### Crystals of space group P3m1 that contain arsenic: calculated lattice parameter a, elastic constant C33 and shear modulus

The table below lists the lattice parameter a, elastic constant C33 and shear modulus of 18 crystals of space group P3m1 that contain arsenic, all calculated with SevenNet-0 in SevenNet.

| crystal | a (Å) | C33 (GPa) | shear modulus (GPa) |
|---|---|---|---|
| AlGaSbAs | 4.18 | 100 | 21 |
| Li3LaAsP | 4.31 | 108 | 32 |
| AlIn2Sb2As | 4.49 | 64 | 14 |
| AlTlAsP | 4.15 | 94 | 19 |
| TaWMoAs3 | 3.36 | 282 | 48 |
| Al3GaSb2As2 | 4.22 | 102 | 21 |
| AlGa5As5P | 4.02 | 117 | 29 |
| TiGaInAs3 | 4.14 | 83 | 14 |
| AlInSbAs | 4.40 | 86 | 17 |
| Al2Ga4AsN5 | 3.16 | 156 | 42 |
| Al2GaSb2As | 4.27 | 88 | 20 |
| GaIn3Sb2As2 | 4.44 | 70 | 13 |
| EuSnAsN | 3.69 | 129 | 5 |
| Al6AsP5 | 3.91 | 147 | 33 |
| Ca4As2S | 4.91 | 42 | 7 |
| AlGa3In2As6 | 4.16 | 92 | 21 |
| Cd2AsI | 4.54 | 18 | 6 |
| AlBAsN | 3.28 | 293 | 49 |

The lattice parameter a is largest for Ca4As2S, at 4.91 Å, and smallest for Al2Ga4AsN5, at 3.16 Å. If we order the crystals by elastic constant C33, the lattice parameter a mostly decreases along the list, so a higher elastic constant C33 tends to come with a smaller lattice parameter a. One exception is Li3LaAsP compared with TiGaInAs3. Its elastic constant C33 of 108 GPa exceeds the 83 GPa of TiGaInAs3, while its lattice parameter a of 4.31 Å is larger than the 4.14 Å of TiGaInAs3. For the 3 crystals that contain nitrogen, the lattice parameter a averages 3.38 Å, whereas the remaining crystals have a mean of 4.23 Å.